The elastic constant C11, elastic constant C13 and transverse speed of sound of 16 crystals that contain hafnium were determined by MACE-MPA-0 calculations in MACE 0.3.16 and are presented below.

| crystal | structure | C11 (GPa) | C13 (GPa) | transverse speed of sound (km/s) |
|---|---|---|---|---|
| SrHfO2 | R3m | 116.40 | 23.9 | 1.8 |
| MgHfSi | P6_3/mmc | 172.45 | 81.8 | 2.9 |
| HfTaSi2 | P4/mmm | 221.57 | 22.3 | 2.7 |
| HfVSiC | R3m | 245.34 | 95.1 | 2.7 |
| HfTi2Pb3O9 | P-3m1 | 246.01 | 69.4 | 3.0 |
| HfO2 | P4_2/mnm | 265.29 | 148.2 | 3.4 |
| BaCaHf2O6 | P4mm | 266.72 | 82.7 | 2.8 |
| ZrHfO4 | I-4m2 | 278.99 | 119.7 | 2.5 |
| Hf8B3NO4 | R-3m | 280.36 | 96.3 | 2.6 |
| Zr3Hf2O10 | I4/mmm | 354.70 | 87.9 | 3.4 |
| Zr2HfN3 | P-3m1 | 422.72 | 189.6 | 3.7 |
| ZrHfTiN3 | I4mm | 443.22 | 158.6 | 3.8 |
| HfTiVN3 | I4mm | 453.98 | 152.4 | 3.8 |
| HfTiC2 | P4/nmm | 496.45 | 100.5 | 4.6 |
| Hf5CN4 | I4/m | 523.62 | 167.7 | 3.5 |
| HfTaNb4N6 | P3m1 | 625.52 | 223.4 | 4.0 |

The highest transverse speed of sound in the table, 4.6 km/s, belongs to HfTiC2, and the lowest, 1.8 km/s, to SrHfO2. The elastic constant C11 generally follows the transverse speed of sound, being higher in crystals whose transverse speed of sound is higher. This tendency is not without exceptions. Although MgHfSi has the higher transverse speed of sound (2.9 km/s against 2.5 km/s for ZrHfO4), its elastic constant C11 of 172.45 GPa is lower than that of ZrHfO4, 278.99 GPa. For the 4 entries that contain titanium, the mean transverse speed of sound amounts to 3.8 km/s, as against 3.0 km/s for the rest. It should be borne in mind that such calculations do not indicate whether every crystal listed can be made. Some are known only on paper.